Below you will find 11 sheets that contain sulfur, together with their electron affinity and ionisation energy. These numbers were calculated using Quantum ESPRESSO 7.5 and rVV10.

\begin{tabular}{lrrr}
\hline
crystal & form & electron affinity (eV) & ionisation energy (eV) \\
\hline
PtGeSe2S2 & 2 layers & 5.0 & 5.877 \\
GeS & 3 layers & 3.6 & 5.122 \\
SnS & 2 layers & 3.5 & 4.744 \\
InS & turned 180°, S over a hollow & 5.2 & 6.184 \\
Ge2SeS & single layer & 3.4 & 4.869 \\
HfS2 & 2 layers & 6.0 & 6.744 \\
MoS2 & 2 layers & 4.5 & 5.654 \\
PdS2 & single layer & 4.6 & 5.716 \\
Bi2S3 & single layer & 5.5 & 6.610 \\
GeSnBi4S8 & 2 layers & 5.4 & 6.083 \\
Sb2S3 & single layer & 5.4 & 6.117 \\
\hline
\end{tabular}

The highest ionisation energy in this table is that of HfS2, 6.744 eV, while the lowest is that of SnS, 4.744 eV. In most cases, a crystal whose electron affinity is larger also has a higher ionisation energy. Compared with InS, GeSnBi4S8 has the larger electron affinity (5.4 eV against 5.2 eV), yet its ionisation energy of 6.083 eV is lower than the 6.184 eV of InS.